### Calculated change in volume per atom and distance to the site's neighbours of point defects in crystals that contain selenium

The following table holds calculated change in volume per atom and distance to the site's neighbours for 19 point defects in crystals that contain selenium. We run all calculations with r2SCAN+D3(BJ) in VASP.

| crystal | crystal structure | defect | change in volume (%) | mean distance to neighbours (Å) |
|---|---|---|---|---|
| GaInSe2 | P3m1 | Fe-doped, cell of 32 atoms | -0.31 | 2.4896 |
| TaWSeS3 | P3m1 | 16.7% Sb | 2.88 | 2.9834 |
| WMo3Se8 | P-6m2 | Sn-doped, cell of 36 atoms | 2.25 | 2.6997 |
| TaSnSeS3 | Pm | Sb-doped, cell of 24 atoms | 0.48 | 2.6678 |
| HfPtSe2S2 | Pm | Br-doped, cell of 24 atoms | 0.76 | 2.8456 |
| ZrPt2Se6 | P-3m1 | Ta-doped, cell of 36 atoms | -0.39 | 2.6102 |
| WSeS | P6_3mc | Cl-doped, cell of 24 atoms | 0.08 | 2.5249 |
| Mo4Se3S5 | P3m1 | 20% As | -0.09 | 2.5609 |
| SnSeS | Pm | 25% I | 7.97 | 3.0686 |
| HfSe2 | CdI2 type | As-doped, cell of 27 atoms | -1.70 | 2.6349 |
| HfSeS | P-3m1 | Zr-doped, cell of 24 atoms | 0.26 | 2.5729 |
| Mo4Se7S | P3m1 | 25% Sb | 6.11 | 2.6806 |
| W2Se3S | P-6m2 | I-doped, cell of 36 atoms | 1.23 | 2.8025 |
| PtSe2 | CdI2 type | Pb-doped, cell of 27 atoms | 8.16 | 2.7521 |
| Sb4Te5Se | R3m | 6.67% As | -2.22 | 2.7375 |
| TaSn2SeS5 | P3m1 | I-doped, cell of 36 atoms | 3.15 | 2.9496 |
| InSe | P-6m2 | 6.25% Re | -1.32 | 2.4625 |
| NbSe2 | CdI2 type | 11.1% Bi | 4.23 | 2.7801 |
| Se | P3_221 | 11.1% Bi | 0.27 | 2.7581 |

Most crystals that have a larger distance to the site's neighbours also show a larger change in volume per atom. One departure is seen for Br-doped HfPtSe2S2, whose distance to the site's neighbours of 2.8456 Å is larger than the 2.6806 Å of Mo4Se7S with 25% Sb, while its change in volume per atom of 0.76 % is smaller than the 6.11 % of Mo4Se7S with 25% Sb. We see the same break for Sb4Te5Se with 6.67% As compared with Cl-doped WSeS. The distance to the site's neighbours of Sb4Te5Se with 6.67% As is larger, at 2.7375 Å against 2.5249 Å for Cl-doped WSeS, while its change in volume per atom is smaller, at -2.22 % against 0.08 %. For the 3 crystals that contain tin, the mean distance to the site's neighbours is 2.8953 Å. For all others it is 2.6810 Å.